Computed longitudinal speed of sound, Young's modulus, Poisson's ratio and transverse speed of sound of crystals that contain sodium

The table lists 8 crystals that contain sodium with their longitudinal speed of sound, Young's modulus, Poisson's ratio and transverse speed of sound. All values were calculated with PET-OMAD-S in UPET.

```
crystal   structure  longitudinal speed of sound (km/s)  Young's modulus (GPa)  Poisson's ratio  transverse speed of sound (km/s)
Na3AsSe4      I-43m                                 2.8                     17            0.379                              1.25
NaAgTe       P4/nmm                                 2.8                     31            0.324                              1.43
NaAlS2        I-42d                                 5.0                     37            0.320                              2.56
Na2CdPb       F-43m                                 2.6                     28            0.319                              1.31
NaMoSO          R3m                                 5.6                    127            0.283                              3.09
NaGaSe2        R-3m                                 4.0                     62            0.275                              2.24
NaSnN        P6_3mc                                 4.7                     98            0.210                              2.86
NaH       rock salt                                 5.7                     43            0.179                              3.55
```

In most cases, the crystal with the higher Poisson's ratio has the lower transverse speed of sound. Some pairs break this pattern. NaAgTe and Na2CdPb form an exception. The Poisson's ratio of NaAgTe is 0.324, against 0.319 for Na2CdPb. The transverse speed of sound of NaAgTe is 1.43 km/s, which is higher than the 1.31 km/s of Na2CdPb. The highest Poisson's ratio in the table belongs to Na3AsSe4, at 0.379. The lowest belongs to NaH, at 0.179.